### Calculated mean nearest-neighbour distance and density across crystals that contain lithium

This table gives the mean nearest-neighbour distance and density of 10 crystals that contain lithium. Every value was computed with WC using SIESTA.

| crystal | mean nearest-neighbour distance (Å) | density (g/cm³) |
|---|---|---|
| NaLi7 (Im-3m) | 3.0755 | 0.66 |
| KLiTe (P4/nmm) | 3.0728 | 3.26 |
| LiAlTe2 (P3m1) | 2.7722 | 4.51 |
| LiSi2 (CdI2 type) | 2.5065 | 1.91 |
| KLiO (half-Heusler) | 2.5016 | 2.14 |
| Li2Pt (P6/mmm) | 2.4927 | 8.65 |
| LiCoSe2 (R-3m) | 2.4907 | 5.52 |
| NaLiBi2O6 (R3) | 2.1589 | 6.58 |
| LiGaO2 (I4_1/amd) | 1.9827 | 5.07 |
| LiAgF2 (Pmn2_1) | 1.9735 | 4.88 |

Li2Pt has the highest density in the table, at 8.65 g/cm³, and NaLi7 the lowest, at 0.66 g/cm³. In general, a larger mean nearest-neighbour distance goes with a lower density in this table. Consider Li2Pt and LiAgF2. Although the mean nearest-neighbour distance of Li2Pt is larger (2.4927 Å against 1.9735 Å), its density is higher: 8.65 g/cm³ against 4.88 g/cm³.